For 9 crystals of space group P3m1 that contain arsenic, I calculated lattice thermal conductivity at 300 K and volume per atom with PET-OMat-S in UPET 0.3.1, and the table collects them.

\begin{tabular}{lrr}
\hline
crystal & lattice thermal conductivity at 300 K (W/(m K)) & volume per atom (Å³) \\
\hline
BaMg2AsP & 4.10 & 26.54 \\
B3BiAs2 & 108.87 & 16.29 \\
B3SbAs2 & 276.88 & 15.47 \\
AlGaBAs3 & 20.09 & 20.39 \\
Al5InAs6 & 23.34 & 24.47 \\
AlGa2SbAs2 & 17.18 & 25.75 \\
Ga2SbAs & 12.08 & 26.92 \\
GaAl3As4 & 36.64 & 23.61 \\
AlGa2As2P & 28.76 & 22.74 \\
\hline
\end{tabular}

For B3SbAs2 the volume per atom is 15.47 Å³, the smallest in the set, whereas Ga2SbAs reaches 26.92 Å³, the largest. There is a tendency for volume per atom and lattice thermal conductivity at 300 K to move in opposite directions: where the volume per atom is larger, the lattice thermal conductivity at 300 K is usually lower. Not every crystal follows the trend. For GaAl3As4 the volume per atom is 23.61 Å³, larger than the 20.39 Å³ of AlGaBAs3, and still its lattice thermal conductivity at 300 K (36.64 W/(m K)) is higher than that of AlGaBAs3 (20.09 W/(m K)). The 3 crystals that contain boron have a mean volume per atom of 17.38 Å³, the others one of 25.00 Å³.